Volume per atom, formation energy and band gap of crystals of space group R-3m

Below are the volume per atom, formation energy and band gap of 15 crystals of space group R-3m. The values are results of PBE+D3(BJ) calculations carried out with CP2K. Values of the mean atomic mass follow from the composition and were not obtained from the calculations.

| crystal | volume per atom (Å³) | mean atomic mass (u) | formation energy (eV/atom) | band gap (eV) |
|---|---|---|---|---|
| NaLiCl2 | 19.0 | 25 | -1.99 | 5.63 |
| P5Br2 | 19.2 | 45 | 0.07 | 0.00 |
| NaIF2 | 22.1 | 47 | -1.75 | 2.19 |
| NaAgCl2 | 21.5 | 50 | -1.24 | 2.46 |
| K2Sn2O3 | 21.6 | 52 | -1.44 | 1.07 |
| Na5CuSb2 | 25.8 | 53 | -0.29 | 0.28 |
| P5I2 | 21.5 | 58 | 0.16 | 0.00 |
| Ga13C2 | 19.8 | 62 | 0.23 | 0.00 |
| Sr2BrN | 24.2 | 67 | -1.49 | 1.93 |
| KBiO2 | 17.7 | 70 | -1.37 | 0.85 |
| InAgS2 | 19.6 | 72 | -0.49 | 0.00 |
| CsIF2 | 27.8 | 74 | -1.98 | 2.40 |
| Sr2IN | 26.6 | 79 | -1.33 | 1.91 |
| CsBiO2 | 20.5 | 93 | -1.26 | 0.64 |
| BiSb3Te6 | 32.4 | 134 | -0.16 | 0.00 |

The highest formation energy in the table is that of Ga13C2, 0.23 eV/atom, and the lowest is that of NaLiCl2, -1.99 eV/atom. There is a tendency for the formation energy to be lower in crystals whose band gap is larger. NaAgCl2 has a larger band gap than K2Sn2O3 (2.46 eV against 1.07 eV), but its formation energy is higher (-1.24 eV/atom against -1.44 eV/atom).